## A table of crystals that contain hafnium: effective electron mass and maximum zone-centre phonon frequency without LO shift

What follows is a set of 14 crystals that contain hafnium, with the effective electron mass and maximum zone-centre phonon frequency without LO shift of each worked out by calculation with PBEsol in GPAW.

```
crystal                    electron mass (mₑ)  max. phonon at Γ, no LO shift (cm⁻¹)
HfGeO4 (P-4m2)                          0.241                                 739.2
Mg2HfTiO6 (Fm-3m)                       0.274                                 940.1
BaHfS3 (I4/mcm)                         0.320                                 441.3
HfSnN2F2 (P-4m2)                        0.337                                 603.8
ZrHf3Se8 (P-42m)                        0.338                                 234.8
Sr2HfSnO6 (C2/m)                        0.381                                 786.1
SrHfO3 (cubic perovskite)               0.468                                 606.7
BaSrHf2O6 (Cmmm)                        0.471                                 800.6
CaHfO3 (cubic perovskite)               0.497                                 647.6
CsKHfF6 (P3m1)                          0.561                                 584.7
ZrHfO4 (I-4m2)                          0.622                                 638.2
ZrHfO4 (P-4m2)                          0.794                                 654.5
HfTi2SnO8 (P2)                          1.218                                 801.4
HfCoBi (half-Heusler)                   1.456                                 224.2
```

Mg2HfTiO6 has the highest maximum zone-centre phonon frequency without LO shift in the table, 940.1 cm⁻¹, and HfCoBi the lowest maximum zone-centre phonon frequency without LO shift, 224.2 cm⁻¹. In this table, the effective electron mass does not rise or fall in any consistent way with the maximum zone-centre phonon frequency without LO shift. BaSrHf2O6 (800.6 cm⁻¹) and HfTi2SnO8 (801.4 cm⁻¹) are a near match in maximum zone-centre phonon frequency without LO shift. In effective electron mass, however, they stand well apart, at 0.471 mₑ and 1.218 mₑ.